Computed elastic constant C44, Fermi velocity and band gap of crystals that contain thallium

This table gives the elastic constant C44, Fermi velocity and band gap of 7 crystals that contain thallium. Every value was computed with PBEsol using GPAW.

| crystal | structure | C44 (GPa) | mean Fermi velocity (×10⁵ m/s) | band gap (eV) |
|---|---|---|---|---|
| Ca2LiTl | Heusler | 31 | 3.5 | 0.00 |
| LaTlHg2 | Heusler | 25 | 5.8 | 0.00 |
| YTl3 | Cu3Au type | 25 | 7.3 | 0.00 |
| LiTl | Fd-3m | 16 | 6.5 | 0.00 |
| InTlBi2 | P4/mmm | 14 | 9.0 | 0.00 |
| Li2TlCd | F-43m | 39 | 11.0 | 0.00 |
| CaTl3 | Cu3Au type | 21 | 9.0 | 0.00 |

Here, Fermi velocity and elastic constant C44 show no consistent connection. Among all entries, Li2TlCd shows the highest elastic constant C44 (39 GPa) and InTlBi2 the lowest (14 GPa). As a rule, band gaps from PBEsol fall below measured values.